The table below lists the minimum optical phonon frequency, mean nearest-neighbour distance and band gap of 7 crystals of space group Pm that contain sulfur. All values were calculated with PBEsol using VASP 6.6.1.

```
crystal,min. optical phonon at Γ (cm⁻¹),mean nearest-neighbour distance (Å),band gap (eV)
BiSbTe2S,37,2.826,0.20
Hg4Se3S,17,2.604,0.00
In4TeSeS2,34,2.600,0.47
ZnSnS2,74,2.403,0.40
Zn3CdS4,48,2.341,1.68
Ga4SeS3,61,2.338,1.68
CrCuSO,54,2.032,0.51
```

Crystals with a larger band gap tend to have a smaller mean nearest-neighbour distance. Zn3CdS4 and CrCuSO are one example that goes against this tendency. Zn3CdS4 has the larger band gap (1.68 eV against 0.51 eV), but its mean nearest-neighbour distance is larger: 2.341 Å against 2.032 Å.

Whether all of these crystals can be made is a question that calculations of this kind leave open, and some of them exist only on paper.